Below are the formation energy, density and mean nearest-neighbour distance of 6 crystals that contain selenium. These were computed, not measured. We used HSE06+D3(BJ) as run in VASP 6.6.1. No calculation was needed for the mean atomic mass. The formula fixed it.

\begin{tabular}{lrrrrr}
\hline
crystal & structure & formation energy (eV/atom) & density (g/cm³) & mean atomic mass (u) & mean nearest-neighbour distance (Å) \\
\hline
CdSe & rock salt & -0.6380 & 7.250 & 96 & 2.7985 \\
CdSe & NiAs type & -0.6046 & 7.158 & 96 & 2.8107 \\
CdSe & P6\_3/mmc & -0.5941 & 6.018 & 96 & 2.6204 \\
CdSe & zinc blende & -0.6899 & 5.730 & 96 & 2.6213 \\
CdSe & wurtzite & -0.6887 & 5.724 & 96 & 2.6213 \\
Se2C & rutile & 0.8071 & 3.215 & 57 & 1.6841 \\
\hline
\end{tabular}

Density and mean nearest-neighbour distance tended to rise together. A higher density usually came with a larger mean nearest-neighbour distance. Compare CdSe (P6_3/mmc) with CdSe (wurtzite). The density of CdSe (P6_3/mmc) was 6.018 g/cm³, that of CdSe (wurtzite) was 5.724 g/cm³. The mean nearest-neighbour distance came to 2.6204 Å and 2.6213 Å. So the mean nearest-neighbour distance of CdSe (P6_3/mmc) was smaller, against the tendency. Of all the crystals, CdSe (NiAs type) reached the largest mean nearest-neighbour distance: 2.8107 Å. Se2C had the smallest mean nearest-neighbour distance: 1.6841 Å.